The band gap, electron affinity and ionisation energy of films that contain antimony

Each of the 7 films that contain antimony in this table comes with its band gap, electron affinity and ionisation energy, as calculated with PBE in GPAW. The crystal structures were relaxed beforehand with PBEsol, a different method from the one used for these values.

| crystal | crystal structure | film | band gap (eV) | electron affinity (eV) | ionisation energy (eV) |
|---|---|---|---|---|---|
| Sb2O3(001) | Pccn | 8.1 Å | 2.1 | 3.322 | 5.382 |
| In2SbN(11-20) | R3m | 3.9 Å | 1.1 | 3.655 | 4.745 |
| AlIn2Sb3(11-20) | P3m1 | 4.5 Å | 1.3 | 3.461 | 4.723 |
| Al4GaSb5(100) | Imm2 | 8.7 Å | 0.7 | 3.904 | 4.626 |
| InAlSb2(11-20) | R3m | 11.2 Å | 0.6 | 3.935 | 4.535 |
| Ga2BiSb(110) | – | 9 Å, Sb at the surface | 0.4 | 3.872 | 4.230 |
| Li3Sb(110) | Fm-3m | 9.2 Å | 0.9 | 2.854 | 3.736 |

Sb2O3(001) has the largest band gap in the table, at 2.1 eV, and Ga2BiSb(110) the smallest, at 0.4 eV. Here band gap and ionisation energy go hand in hand. Where the band gap is larger, the ionisation energy is usually higher too. Li3Sb(110) and InAlSb2(11-20) go against this trend. Li3Sb(110) has the larger band gap (0.9 eV against 0.6 eV), yet its ionisation energy is lower, at 3.736 eV against 4.535 eV.